# Crystals of space group R3m compared by volume per atom, elastic constant C12 and density

Here are 15 crystals of space group R3m, each with its volume per atom, elastic constant C12 and density as calculated by PET-OMAD-S. The calculations were run in UPET 0.3.1.

```
crystal     volume per atom (Å³)  C12 (GPa)  density (g/cm³)
LuScPt2Bi2                 23.07         69           12.331
TaVMo2C4                   10.03        197            9.762
ZnGeN2                     11.50        112            5.995
ZnCuSe2                    20.96         57            5.681
In2PN                      20.17         55            5.651
Ga2In3Sb4P                 30.18         29            5.512
Cd5Se4S                    27.43         43            5.508
In8As4P3N                  25.35         42            5.425
In8SbAs4P3                 27.89         38            5.332
Al4InSb5                   30.15         31            4.580
MgZnO2                     11.87        102            4.256
Al4Sb3As                   27.52         34            4.135
MgCdS2                     23.63         47            3.529
Mg3CdSeS3                  23.90         44            3.130
Al4InP5                    21.38         53            2.932
```

The elastic constant C12 ranges from 29 GPa for Ga2In3Sb4P up to 197 GPa for TaVMo2C4. There is a general tendency in the table for a higher elastic constant C12 to go along with a smaller volume per atom.

Compare LuScPt2Bi2 and In2PN: the elastic constant C12 is higher for LuScPt2Bi2 (69 GPa, against 55 GPa), while the volume per atom is larger (23.07 Å³, against 20.17 Å³). The 4 crystals that contain antimony have a mean elastic constant C12 of 33 GPa, while the rest average 75 GPa.